# Calculated volume per atom and density for a set of crystals of two elements

This screening covered 15 crystals of two elements. Their volume per atom and density were computed with PET-OMat-S in UPET and are collected in the table. The mean atomic mass depends only on the formula, so it is not a result of the calculations.

| crystal | structure | volume per atom (Å³) | mean atomic mass (u) | density (g/cm³) |
|---|---|---|---|---|
| Al2Ni | P-3m1 | 13.805 | 37.55 | 4.517 |
| InGe | I-4m2 | 23.454 | 93.72 | 6.636 |
| Ge3Sn | Cmcm | 27.011 | 84.15 | 5.173 |
| MnFe3 | Pmma | 11.232 | 55.62 | 8.222 |
| Si3Ge5 | Amm2 | 22.394 | 55.93 | 4.147 |
| YTe | WC type | 29.646 | 108.25 | 6.063 |
| AlCd | R-3m | 19.976 | 69.70 | 5.794 |
| VO2 | C2/m | 12.015 | 27.65 | 3.821 |
| RhTe2 | Pnnm | 24.437 | 119.37 | 8.111 |
| Fe2As | P4/nmm | 13.366 | 62.20 | 7.728 |
| SrF2 | fluorite | 16.817 | 41.87 | 4.135 |
| FeCo | Cmmm | 11.392 | 57.39 | 8.366 |
| Nb3Pt | Pm-3n | 17.575 | 118.45 | 11.192 |
| Fe3O4 | Fd-3m | 11.425 | 33.08 | 4.807 |
| AuPt | R-3m | 16.647 | 196.03 | 19.554 |

VO2 and AuPt mark the lower and upper limits of the density, with 3.821 g/cm³ and 19.554 g/cm³ respectively. Sorting the table by mean atomic mass shows the density mostly increasing along with it. The rule does not hold for every pair. Although Ge3Sn has the higher mean atomic mass (84.15 u, compared with 55.62 u for MnFe3), its density of 5.173 g/cm³ is lower than the 8.222 g/cm³ of MnFe3. The lower density of Ge3Sn despite its heavier atoms comes from the room they occupy. Each atom takes up 27.011 Å³, compared with 11.232 Å³ in MnFe3.